Minimum direct gap and mean nearest-neighbour distance of films that contain antimony

Here we look at 11 films that contain antimony. For each of them the table gives the minimum direct gap and mean nearest-neighbour distance, calculated with PBEsol in the unnamed code.

```
crystal             crystal structure    film  minimum direct gap (eV)  mean nearest-neighbour distance (Å)
LaSbO4(010)                      Pbcn   6.5 Å                    2.769                               2.0135
Al2Ga3InSb6(10-10)               P31m   6.6 Å                    0.895                               2.6496
AlGaIn2Sb4(11-20)                P3m1   4.5 Å                    1.367                               2.6707
ScPdSb(110)              half-Heusler   4.4 Å                    0.495                               2.5696
InCdSbS(11-20)                    R3m  11.0 Å                    0.831                               2.5822
In2SbAs(110)                    I-42d  11.2 Å                    0.616                               2.6746
Al2Ga2InSb5(11-20)                R3m   8.8 Å                    1.065                               2.6634
GaIn4Sb5(11-20)                   R3m   4.6 Å                    1.302                               2.7316
CaMg2Sb2(10-11)                 P-3m1  14.2 Å                    1.004                               2.8655
Ga2InB2Sb5(11-20)                 R3m   4.1 Å                    1.144                               2.3785
Ga4SbAsP2(010)                     Cm  10.0 Å                    0.904                               2.3889
```

The mean nearest-neighbour distance ranges from 2.0135 Å for LaSbO4(010) to 2.8655 Å for CaMg2Sb2(10-11). The minimum direct gap and the mean nearest-neighbour distance seem to vary independently of each other in this table.